### Crystals of space group P-6m2: minimum optical phonon frequency, elastic constant C33 and mean nearest-neighbour distance

Included here are 14 crystals of space group P-6m2, each with its minimum optical phonon frequency, elastic constant C33 and mean nearest-neighbour distance. The calculations were carried out in MACE at the MACE-MPA-0 level.

<table>
<tr><th>crystal</th><th>min. optical phonon at Γ (cm⁻¹)</th><th>C33 (GPa)</th><th>mean nearest-neighbour distance (Å)</th></tr>
<tr><td>TaV2N3</td><td>100.71</td><td>483.0</td><td>2.11</td></tr>
<tr><td>Ru6WMo</td><td>99.15</td><td>620.3</td><td>2.70</td></tr>
<tr><td>MnCoRh6</td><td>87.52</td><td>345.1</td><td>2.66</td></tr>
<tr><td>ScTaNO</td><td>79.67</td><td>518.5</td><td>2.19</td></tr>
<tr><td>Lu2ScAlO6</td><td>71.26</td><td>223.6</td><td>2.01</td></tr>
<tr><td>IrRu7</td><td>66.05</td><td>637.4</td><td>2.66</td></tr>
<tr><td>BaLaZn2Ge2</td><td>63.87</td><td>76.5</td><td>2.82</td></tr>
<tr><td>AlGaW4C2</td><td>53.51</td><td>296.3</td><td>2.27</td></tr>
<tr><td>Mg3BiAs2P</td><td>36.03</td><td>107.6</td><td>2.61</td></tr>
<tr><td>HfTa6SiC4</td><td>33.75</td><td>381.1</td><td>2.31</td></tr>
<tr><td>Ag3Pd3Sn2</td><td>32.38</td><td>148.7</td><td>2.89</td></tr>
<tr><td>InAgPb2</td><td>28.75</td><td>50.5</td><td>2.98</td></tr>
<tr><td>Ba2Zr2Te3Se3</td><td>-48.45</td><td>57.5</td><td>2.99</td></tr>
<tr><td>GdGaGe</td><td>-71.36</td><td>130.5</td><td>2.69</td></tr>
</table>

The highest minimum optical phonon frequency in the table belongs to TaV2N3 (100.71 cm⁻¹), and the lowest to GdGaGe (-71.36 cm⁻¹). Crystals with a higher minimum optical phonon frequency generally also have a higher elastic constant C33, although the pattern is not without exceptions. TaV2N3 and IrRu7 go against this tendency. The minimum optical phonon frequency of TaV2N3 is higher (100.71 cm⁻¹ compared with 66.05 cm⁻¹), but its elastic constant C33, at 483.0 GPa, is lower than the 637.4 GPa of IrRu7. In the phonon frequency table, a negative entry stands for an imaginary frequency. Such a frequency means that the structure is unstable in the form given.